Results for crystals that contain aluminium: band gap, density and volume per atom

The following table holds calculated band gap, density and volume per atom for 16 crystals that contain aluminium. The calculations used LDA and were run in GPAW.

\begin{tabular}{lrrrr}
\hline
crystal & structure & band gap (eV) & density (g/cm³) & volume per atom (Å³) \\
\hline
LiAlO2 & I4\_1/amd & 6.22 & 3.6 & 7.680 \\
AlN & P4\_2/mnm & 3.98 & 3.2 & 10.704 \\
ScAlN2 & P-4m2 & 2.05 & 3.5 & 11.960 \\
YScAl2O6 & P4/mmm & 1.81 & 5.0 & 9.460 \\
AlInP2 & P-4m2 & 1.45 & 3.8 & 22.201 \\
Al2GaP3 & I-4m2 & 1.44 & 3.0 & 20.092 \\
Al5In3As8 & Amm2 & 0.97 & 4.7 & 24.035 \\
Al2GaSb2P & P3m1 & 0.18 & 4.4 & 25.216 \\
AlGa2InSb2As2 & Cm & 0.17 & 5.3 & 26.209 \\
YAlRh3 & cubic perovskite & 0.00 & 8.2 & 17.287 \\
Al2RuOs & P4/mmm & 0.00 & 11.0 & 13.037 \\
Al2GaBi2P & Imm2 & 0.00 & 5.9 & 26.769 \\
CeAlGaCu3 & P2/m & 0.00 & 7.7 & 15.280 \\
AlGaNi2 & Heusler & 0.00 & 7.8 & 11.460 \\
Al2Ge2O5 & P-3m1 & 0.00 & 4.8 & 10.706 \\
Al3Ag & P-6m2 & 0.00 & 4.9 & 15.914 \\
\hline
\end{tabular}

- The density ranges from 3.0 g/cm³ for Al2GaP3 to 11.0 g/cm³ for Al2RuOs.
- In most cases, where the band gap is larger, the density is lower.
- YScAl2O6 and Al2GaSb2P depart from this pattern. The band gap is larger for YScAl2O6 (1.81 eV) than for Al2GaSb2P (0.18 eV), yet the density of YScAl2O6, at 5.0 g/cm³, is higher than the 4.4 g/cm³ found for Al2GaSb2P.